### Calculated electron affinity, minimum direct gap and surface energy for a set of films with (100) faces that contain arsenic

Below are PBE values of electron affinity, minimum direct gap and surface energy for 12 films with (100) faces that contain arsenic, obtained with GPAW 26.7.0.

```
crystal,crystal structure,film,electron affinity (eV),minimum direct gap (eV),surface energy (J/m²)
Tl2Ag2AsCl(100),Pmn2_1,9.2 Å,3.7,0.65,0.163
In3Sb2As(100),Imm2,9.2 Å,4.0,0.73,0.368
Al2GaAs2P(100),I-4m2,4.0 Å,3.5,2.05,0.605
Al4GaAs5(100),Imm2,8.1 Å,4.1,1.20,0.682
Al2AsP(100),P-4m2,6.0 Å,5.1,0.55,0.847
CdPb2As2(100),Cmc2_1,4.5 Å,3.2,0.97,0.257
Al2GaSbAs2(100),I-4m2,8.4 Å,4.0,1.05,0.571
Ga6AsP5(100),C2,5.9 Å,4.8,0.44,0.819
In5SbAs2P2(100),Imm2,6.6 Å,4.4,0.78,0.497
Ga4InAs5(100),Imm2,8.3 Å,3.9,1.06,0.525
GaIn2As2P(100),Imm2,4.2 Å,3.4,1.84,0.435
In3SbAsP(100),Imm2,6.6 Å,4.4,0.59,0.468
```

The minimum direct gap ranges from 0.44 eV for Ga6AsP5(100) to 2.05 eV for Al2GaAs2P(100). Where the minimum direct gap is larger, the electron affinity is usually smaller.

The trend does not hold for Al4GaAs5(100) and Tl2Ag2AsCl(100): with a larger minimum direct gap (1.20 eV against 0.65 eV), Al4GaAs5(100) has a larger electron affinity (4.1 eV against 3.7 eV). Averaged over the 6 crystals that contain gallium, the minimum direct gap is 1.27 eV. The remaining crystals average 0.71 eV.